Calculated bulk modulus, Debye temperature and estimated Vickers hardness of crystals of space group P3m1

Listed below are the bulk modulus, Debye temperature and estimated Vickers hardness of 15 crystals of space group P3m1, as calculated using PET-OMat-S and the UPET code.

```
crystal      bulk modulus (GPa)  elastic Debye temperature (K)  estimated Vickers hardness (GPa)
GaAlN2                      180                         743.04                             17.74
Al4GaIn7N12                 140                         482.98                             10.60
AlGa2PN2                    115                         533.18                             10.08
Si3Ge2SnC2                   93                         460.15                              8.74
Al3P2N                       95                         544.17                              6.81
AlGa2AsP2                    72                         404.26                              6.81
Ga3As2P                      64                         342.18                              6.18
In8P3N5                      84                         309.55                              5.43
AlIn2P3                      66                         341.56                              5.35
GaIn2P3                      62                         317.88                              5.20
Al3Sb2As                     53                         301.70                              4.57
Si2Ge3Sn3                    49                         263.87                              4.17
In3AsPN                      63                         258.42                              4.06
Si3GeSn2                     54                         257.33                              3.34
In6Sb3As2P                   42                         202.66                              3.01
```

- The data suggest that the estimated Vickers hardness is generally higher in crystals whose Debye temperature is higher.
- One departure from the trend involves Al3P2N and Al4GaIn7N12: Al3P2N has the higher Debye temperature of the two (544.17 K versus 482.98 K) but the lower estimated Vickers hardness (6.81 GPa versus 10.60 GPa).
- Averaged over the 6 crystals that contain gallium, the estimated Vickers hardness is 9.43 GPa, and over the others 5.05 GPa.